# Linear thermal expansion coefficient at 300 K, entropy at 298 K, shear modulus and transverse speed of sound calculated for crystals of space group P-3m1

The following table gives the linear thermal expansion coefficient at 300 K, entropy at 298 K, shear modulus and transverse speed of sound of 14 crystals of space group P-3m1, as calculated in VASP 6.6.1 with PBEsol.

```
crystal   linear thermal expansion at 300 K (×10⁻⁶/K)  entropy at 298 K (J/(K·mol of atoms))  shear modulus (GPa)  transverse speed of sound (km/s)
Si3Sn                                               3                                     26                   42                               3.4
Si3Ge                                               3                                     23                   59                               4.3
Hf2TaC3                                             5                                     20                  214                               4.0
ZrHf2C3                                             5                                     18                  182                               4.1
ZrTi2Os3                                            6                                     30                  123                               3.0
TaMoC2                                              6                                     20                  204                               4.2
Be2AlRh3                                            9                                     23                  116                               3.7
Sc3AuRh2                                           11                                     38                   41                               2.2
Al2InNi3                                           13                                     31                   61                               2.9
Sc3AuPt2                                           14                                     44                   41                               1.9
LuMg3Sc2                                           14                                     35                   27                               2.6
CdPb2Te3                                           20                                     54                   19                               1.6
SnPb2Se3                                           20                                     49                   31                               2.0
LiMg2Ag3                                           23                                     37                   25                               2.0
```

In most cases, a higher entropy at 298 K goes together with a lower transverse speed of sound. One exception: Si3Ge has a higher entropy at 298 K than Hf2TaC3 (23 J/(K·mol of atoms) against 20 J/(K·mol of atoms)), while the transverse speed of sound of Si3Ge is higher (4.3 km/s against 4.0 km/s). The 3 crystals that contain carbon have a mean entropy at 298 K of 19 J/(K·mol of atoms). For the others, the mean is 35 J/(K·mol of atoms). The entropy at 298 K ranges from 18 J/(K·mol of atoms) for ZrHf2C3 to 54 J/(K·mol of atoms) for CdPb2Te3.